Calculated maximum zone-centre phonon frequency without LO shift and effective hole mass of crystals that contain titanium

Calculations with PBEsol in VASP were carried out for 12 crystals that contain titanium. The table gives the resulting maximum zone-centre phonon frequency without LO shift and effective hole mass. The column for mean atomic mass requires no calculation of the kind described above. It is determined by the formula.

```
crystal      structure  max. phonon at Γ, no LO shift (cm⁻¹)  mean atomic mass (u)  hole mass (mₑ)
Ti4CoIr3Sb4      P-43m                                291.50                   110             0.6
CsTiCuN2         P-4m2                                528.54                    54             1.3
Li8TiO6            R-3                                655.91                    13             1.2
HfTiSn2O6         Amm2                                730.18                    56             0.5
Ti2SnPbO6         P4mm                                753.17                    52             0.5
Sr3ZrTi2O9      P4/mmm                                783.24                    40             1.4
BaCaTi2O6         Pmm2                                783.77                    37             1.2
TiGeO3            P4mm                                822.00                    34             0.6
Ca3ZrTi2O9      P4/mmm                                835.12                    30             1.6
TiO2              Pbca                                841.81                    27             1.5
TiSiO4         P-42_1m                                857.89                    23             1.8
TiBN2Cl          I-4m2                               1548.61                    24             0.8
```

On the whole, the maximum zone-centre phonon frequency without LO shift is lower where the mean atomic mass is higher, though the tendency is not strict. TiGeO3 and Li8TiO6 run against this tendency. TiGeO3 has the higher mean atomic mass of the two (34 u against 13 u), yet its maximum zone-centre phonon frequency without LO shift is higher (822.00 cm⁻¹ against 655.91 cm⁻¹).